### Calculated volume per atom, transverse speed of sound, minimum optical phonon frequency and formation energy for crystals of space group Cm

Values of volume per atom, transverse speed of sound, minimum optical phonon frequency and formation energy for 16 crystals of space group Cm follow. They were calculated with PET-MAD-S 1.6 in UPET.

\begin{tabular}{lrrrr}
\hline
crystal & volume per atom (Å³) & transverse speed of sound (km/s) & min. optical phonon at Γ (cm⁻¹) & formation energy (eV/atom) \\
\hline
HfTa2NbC4 & 11.420 & 3.568 & 88.6 & -0.84 \\
Al2GaAsN2 & 13.829 & 4.181 & 141.8 & -0.77 \\
W4Si5Ge3 & 13.983 & 3.811 & 109.5 & -0.12 \\
WMoAs2P2 & 16.049 & 3.528 & 147.7 & -0.29 \\
TaSi4Ge4C & 19.288 & 2.695 & 55.9 & 0.31 \\
Si11Ge & 20.365 & 4.593 & 101.4 & 0.00 \\
Al6GaAs6N & 20.601 & 3.332 & 63.1 & -0.59 \\
Zn6Cd2SeS7 & 21.363 & 2.411 & 39.9 & -0.93 \\
Mg10Al3Tl & 21.556 & 2.866 & 59.5 & -0.01 \\
AlGa2In3P6 & 22.929 & 3.054 & 58.7 & -0.45 \\
AlGaSbP & 24.493 & 2.955 & 53.5 & -0.37 \\
MgIn2As & 24.922 & 1.538 & 35.0 & -0.20 \\
Zn3Hg5Se4S4 & 25.200 & 1.602 & 11.5 & -0.46 \\
Cd2HgSeS2 & 26.753 & 1.547 & 28.1 & -0.61 \\
Al4Ga2Sb5As & 28.209 & 2.542 & 48.4 & -0.28 \\
Mg7Te5SeS & 30.743 & 2.028 & 39.9 & -1.20 \\
\hline
\end{tabular}

The transverse speed of sound is highest for Si11Ge (4.593 km/s) and lowest for MgIn2As (1.538 km/s). Transverse speed of sound and minimum optical phonon frequency tend to rise together. Si11Ge is an exception: its transverse speed of sound is higher than that of WMoAs2P2 (4.593 km/s against 3.528 km/s), yet its minimum optical phonon frequency is lower (101.4 cm⁻¹ against 147.7 cm⁻¹). For HfTa2NbC4 the transverse speed of sound is 3.568 km/s and the minimum optical phonon frequency 88.6 cm⁻¹, for WMoAs2P2 they are 3.528 km/s and 147.7 cm⁻¹. Similar transverse speed of sound, clearly different minimum optical phonon frequency.